The table below covers 8 crystals that contain platinum. The density of states near the Fermi level and formation energy in it were calculated with r2SCAN, using GPAW 26.7.0. You get the mean atomic mass straight from the formula, so it isn't a calculated result.

```
crystal	structure	mean atomic mass (u)	DOS within 0.2 eV of the Fermi level (states/eV per atom)	formation energy (eV/atom)
CdPt	P4/mmm	153.75	0.24	-0.42
Pt6Si2Pb	P-6	159.32	0.19	-0.44
PdPtSiGe	Pmn2_1	100.55	0.24	-0.54
VPtSi	half-Heusler	91.37	0.65	-0.54
CoPdPt2Si4	Pm	83.48	0.27	-0.57
TiPtRu2Si4	Pm	69.68	0.21	-0.61
Al3NiCuPt	P4mm	66.38	0.28	-0.63
Al3NiCuPt	Amm2	66.38	0.20	-0.65
```

Now compare mean atomic mass with formation energy: crystals with a higher mean atomic mass mostly have a higher formation energy too. If you compare Pt6Si2Pb with CdPt, it goes against the trend. Pt6Si2Pb has the higher mean atomic mass (159.32 u against 153.75 u), and still its formation energy (-0.44 eV/atom) is lower than that of CdPt (-0.42 eV/atom). The formation energy spans from -0.65 eV/atom for Al3NiCuPt (Amm2) up to -0.42 eV/atom for CdPt.

So a word of caution: whether every crystal here can be made is not something these calculations show, and a few are known only on paper.